The table covers 16 crystals of space group P2_1/c. Its columns give the mean nearest-neighbour distance, band gap and formation energy, as calculated with PBEsol in VASP.

```
crystal,mean nearest-neighbour distance (Å),band gap (eV),formation energy (eV/atom)
MgSc2ZrO6,2.0373,3.78,-3.363
BaSc2ZrO6,2.0425,3.22,-3.277
Mg3WO6,1.9557,3.16,-2.590
SiAs2O7,1.7036,2.35,-1.579
Sn2As2O7,1.7744,2.10,-1.274
WTeO6,1.9046,1.76,-1.555
CsGaSe3,2.6298,1.61,-0.774
NbNO,2.0037,1.56,-1.925
RuSbS,2.4022,0.93,-0.531
IrAs2,2.4407,0.87,-0.495
Pt5S4,2.3417,0.00,-0.382
NiPtAs4,2.3920,0.00,-0.405
TaSN,2.2043,0.00,-0.992
IrBi2,2.7128,0.00,-0.024
BeInN,1.8789,0.00,-0.431
ZnNiS4,2.1698,0.00,-0.377
```

Most crystals with a higher formation energy show a smaller band gap. Compare Sn2As2O7 and NbNO. The formation energy is -1.274 eV/atom for Sn2As2O7 and -1.925 eV/atom for NbNO. The band gap is 2.10 eV for Sn2As2O7 and 1.56 eV for NbNO. So Sn2As2O7 has the higher formation energy but the larger band gap.